**Computed volumes per atom for a set of crystals that contain nickel**

For 14 crystals that contain nickel, the volumes per atom were calculated with PBEsol, using GPAW 26.7.0. The table collects the results. The mean atomic mass in the table follows from the formula alone and needs no calculation.

| crystal | structure | mean atomic mass (u) | volume per atom (Å³) |
|---|---|---|---|
| NiPtGe2 | P2_1/c | 100 | 14.6 |
| Nb2Co3Ni | P6_3/mmc | 70 | 12.3 |
| FeNi | R-3m | 57 | 10.9 |
| Zn3Ni2Cu | P4/mmm | 63 | 11.8 |
| Ni3PtGe4 | R3 | 83 | 13.5 |
| Al4Ni5Cu3 | P3m1 | 49 | 11.6 |
| Co3Ni3PtW | P-4m2 | 91 | 11.5 |
| NiCu5 | C2/m | 63 | 11.2 |
| CoNiSi2 | Pmn2_1 | 43 | 11.7 |
| V2Ni | antifluorite | 54 | 14.0 |
| HfNi2Si2 | I4/mmm | 70 | 13.3 |
| NiIrGe2 | P2_1/c | 99 | 14.3 |
| In4NiCu | I422 | 97 | 18.4 |
| CrNi2B3 | Amm2 | 34 | 8.0 |

The largest volume per atom belongs to In4NiCu (18.4 Å³), the smallest volume per atom to CrNi2B3 (8.0 Å³). As a rule, though not without exceptions, a larger volume per atom goes with a higher mean atomic mass in this table. The tendency does not hold for V2Ni and Co3Ni3PtW. The volume per atom of V2Ni is larger (14.0 Å³ against 11.5 Å³), but its mean atomic mass is lower (54 u against 91 u). With almost equal volumes per atom (11.5 Å³ and 11.7 Å³), Co3Ni3PtW and CoNiSi2 still differ clearly in mean atomic mass, at 91 u and 43 u.